Below are 9 crystals that contain oxygen. Their formation energy, volume per atom and band gap were calculated using PBEsol as implemented in VASP.

| crystal | formation energy (eV/atom) | volume per atom (Å³) | band gap (eV) |
|---|---|---|---|
| SrCaHfTiO6 (Pmm2) | -3.34 | 12.82 | 2.743 |
| Hf3NbO8 (Pmm2) | -3.33 | 10.68 | 0.000 |
| Sr2LaNbO6 (I4/m) | -3.10 | 14.93 | 3.103 |
| Rb3KTa4O12 (Cm) | -2.70 | 16.33 | 3.571 |
| VO2 (I4/m) | -2.42 | 11.72 | 0.000 |
| ZnSiO3 (R-3c) | -1.99 | 10.60 | 2.400 |
| SiGeSn6O16 (Immm) | -1.86 | 11.25 | 1.022 |
| NaH2ClO (Cmcm) | -1.40 | 13.74 | 5.094 |
| ZnCoPt2O4 (P2/m) | -0.91 | 10.65 | 0.000 |

At the top end, Rb3KTa4O12 reaches a volume per atom of 16.33 Å³, and at the bottom end ZnSiO3 has 10.60 Å³. The band gap generally follows the volume per atom: where one is larger, the other is usually larger. Compare VO2 and ZnSiO3: 11.72 Å³ against 10.60 Å³ for the volume per atom, but 0.000 eV against 2.400 eV for the band gap, so the band gap of VO2 is smaller despite its larger volume per atom. The volume per atom hardly separates ZnSiO3 (10.60 Å³) from ZnCoPt2O4 (10.65 Å³), yet their band gaps are 2.400 eV and 0.000 eV.

As is usual with PBEsol, the calculated band gaps tend to be smaller than measured.